Table of band gaps for crystals with the antifluorite structure

The following table covers 7 crystals with the antifluorite structure and gives their band gaps as calculated with GLLB-SC in GPAW 26.7.0. We relax all structures with PBE before these calculations. The mean atomic mass does not come from the calculations. It follows directly from the formula.

| crystal | band gap (eV) | mean atomic mass (u) |
|---|---|---|
| Li2Te | 4.4 | 47.2 |
| Na2Te | 4.5 | 57.9 |
| Na2Se | 4.8 | 41.7 |
| Li2Se | 5.3 | 31.0 |
| Na2S | 5.6 | 26.0 |
| Li2S | 6.0 | 15.3 |
| Li2O | 9.0 | 10.0 |

Crystals with a higher mean atomic mass mostly have a smaller band gap. Compare Na2Te and Li2Te. The mean atomic mass of Na2Te is higher, 57.9 u against 47.2 u, yet its band gap of 4.5 eV is larger than the 4.4 eV of Li2Te. Li2O has the largest band gap in the table, at 9.0 eV, and Li2Te the smallest, at 4.4 eV. Moving one element down its group, the band gap falls at each step: Na2S 5.6 eV, Na2Se 4.8 eV, Na2Te 4.5 eV.